The table lists the electron affinity, band gap and ionisation energy of 18 films that contain silicon, calculated with PBE+D3(BJ) in VASP 6.6.1. The crystal structures come from an earlier relaxation with PBE.

| crystal | crystal structure | film | electron affinity (eV) | band gap (eV) | ionisation energy (eV) |
|---|---|---|---|---|---|
| Si2Ge2SnC(010) | Cm | 7.4 Å | 4.28 | 0.301 | 4.6 |
| Si4SO7(110) | – | 12 Å, S at the surface | 4.03 | 3.080 | 7.1 |
| SiC(10-10) | wurtzite | 10.7 Å, H-capped | 2.19 | 2.760 | 5.0 |
| SiGe2C(11-20) | P3m1 | 7.2 Å | 4.49 | 0.208 | 4.7 |
| SiO2(110) | rutile | 9.0 Å | 4.22 | 3.513 | 7.7 |
| Al8SiGeC4(11-20) | – | 7 Å, Ge at the surface | 3.90 | 0.272 | 4.2 |
| Si5SnC6(10-10) | P31m | 14.3 Å | 4.12 | 1.739 | 5.9 |
| CaAl2SiPb(11-20) | P3m1 | 4.3 Å | 3.51 | 0.746 | 4.3 |
| Si3C(11-20) | P3m1 | 3.4 Å | 4.44 | 0.156 | 4.6 |
| SnSiO4(110) | I4_1/amd | 4.6 Å | 6.14 | 1.739 | 7.9 |
| Si3GeC2(100) | Imm2 | 9.7 Å | 4.69 | 0.548 | 5.2 |
| MgSiO3(001) | C2/m | 11.1 Å | 3.51 | 2.553 | 6.1 |
| Al4SiC2(11-20) | – | 7 Å, Si at the surface | 3.85 | 0.300 | 4.1 |
| SnGeSiC(11-20) | P3m1 | 7.5 Å | 4.38 | 0.158 | 4.5 |
| SiSn(100) | Pmma | 8.4 Å, H-capped | 3.52 | 1.065 | 4.6 |
| Si4SeO7(110) | – | 12 Å, Se at the surface | 3.89 | 2.669 | 6.6 |
| Si2GeSn3(010) | Imm2 | 8.6 Å, H-capped | 4.07 | 0.181 | 4.2 |
| SiGeO4(001) | P2_1 | 21.4 Å | 5.52 | 2.538 | 8.1 |

The smallest band gap belongs to Si3C(11-20) (0.156 eV), the largest band gap to SiO2(110) (3.513 eV). The ionisation energy and the band gap tend to rise together: a higher ionisation energy usually comes with a larger band gap. Compare SiGe2C(11-20) with CaAl2SiPb(11-20): the ionisation energy is 4.7 eV for SiGe2C(11-20) and 4.3 eV for CaAl2SiPb(11-20), while the band gap is 0.208 eV and 0.746 eV. So the crystal with the higher ionisation energy here has the smaller band gap. The 6 crystals that contain oxygen have a mean band gap of 2.682 eV, the others a mean of 0.703 eV.